Calculated values of maximum gap near the Fermi level, change in volume per atom and distance to the site's neighbours follow for 7 sulfur-doped crystals that contain selenium. Method: r2SCAN+D3(BJ). Program: VASP.

<table>
<tr><th>crystal</th><th>crystal structure</th><th>defect</th><th>max. gap near the Fermi level (eV)</th><th>change in volume (%)</th><th>mean distance to neighbours (Å)</th></tr>
<tr><td>BiSb3Te3Se3</td><td>R3m</td><td>S-doped, cell of 30 atoms</td><td>0.43</td><td>−1.3</td><td>2.6733</td></tr>
<tr><td>SnSe2</td><td>CdI2 type</td><td>S-doped, cell of 27 atoms</td><td>0.97</td><td>−0.6</td><td>2.6016</td></tr>
<tr><td>HgSe</td><td>P3_221</td><td>S-doped, cell of 24 atoms</td><td>1.11</td><td>−0.6</td><td>2.4133</td></tr>
<tr><td>Se</td><td>P3_121</td><td>S-doped, cell of 27 atoms</td><td>1.11</td><td>−0.2</td><td>2.2351</td></tr>
<tr><td>ZrHf3Se8</td><td>P2/m</td><td>S-doped, cell of 24 atoms</td><td>0.76</td><td>−0.6</td><td>2.5370</td></tr>
<tr><td>Sb4Te5Se</td><td>R3m</td><td>S-doped, cell of 40 atoms</td><td>0.30</td><td>−0.4</td><td>2.7047</td></tr>
<tr><td>Ga2TeSe</td><td>P6_3mc</td><td>S-doped, cell of 32 atoms</td><td>0.91</td><td>−0.6</td><td>2.4095</td></tr>
</table>

Taking the 3 crystals that contain tellurium, the maximum gap near the Fermi level averages 0.55 eV, against 0.99 eV for the remainder. Crystals with a larger maximum gap near the Fermi level mostly have a smaller distance to the site's neighbours. S-doped SnSe2 and S-doped ZrHf3Se8 are an exception. The maximum gap near the Fermi level of S-doped SnSe2, 0.97 eV, exceeds that of S-doped ZrHf3Se8, 0.76 eV, yet the distance to the site's neighbours of S-doped SnSe2 is larger: 2.6016 Å against 2.5370 Å.